# Effective electron mass, formation energy, volume per atom and effective hole mass for a set of crystals of space group P3m1 that contain sulfur

Calculated effective electron mass, formation energy, volume per atom and effective hole mass are tabulated for 11 crystals of space group P3m1 that contain sulfur. Calculations were done with PBE+D3(BJ) in VASP 6.6.1.

```
crystal,electron mass (mₑ),formation energy (eV/atom),volume per atom (Å³),hole mass (mₑ)
W4TeS7,0.455,-0.8051,18.16,0.944
W2Mo2TeSe6S,0.707,-0.5881,19.99,1.150
Mo4Te2Se5S,0.621,-0.5929,20.42,0.965
TiSnS4,0.769,-0.9273,20.65,0.754
Zr2HfSeS5,0.558,-1.6176,22.14,0.303
GeSn3SeS7,0.399,-0.4449,22.17,0.828
Sn5SeS9,0.386,-0.5093,22.82,0.532
ZrHfSn2Se2S6,0.558,-1.0153,22.97,0.310
Al8Se7S,0.669,-0.6832,24.11,0.436
Al8Te3Se3S2,0.530,-0.5299,25.84,0.321
Al2Ga2Te2SeS,0.162,-0.4200,26.59,0.308
```

The volume per atom ranges from 18.16 Å³ for W4TeS7 to 26.59 Å³ for Al2Ga2Te2SeS. A tendency is seen: as the effective hole mass rises, the volume per atom mostly falls. The trend is not followed by Al8Se7S and Zr2HfSeS5. The effective hole mass of Al8Se7S is larger (0.436 mₑ, against 0.303 mₑ for Zr2HfSeS5), while the volume per atom of Al8Se7S, at 24.11 Å³, is larger than the 22.14 Å³ of Zr2HfSeS5. With almost equal effective hole mass, 0.303 mₑ for Zr2HfSeS5 and 0.308 mₑ for Al2Ga2Te2SeS, the two still differ clearly in volume per atom (22.14 Å³ and 26.59 Å³). A mean volume per atom of 25.51 Å³ is found for the 3 crystals that contain aluminium, against 21.16 Å³ for the rest.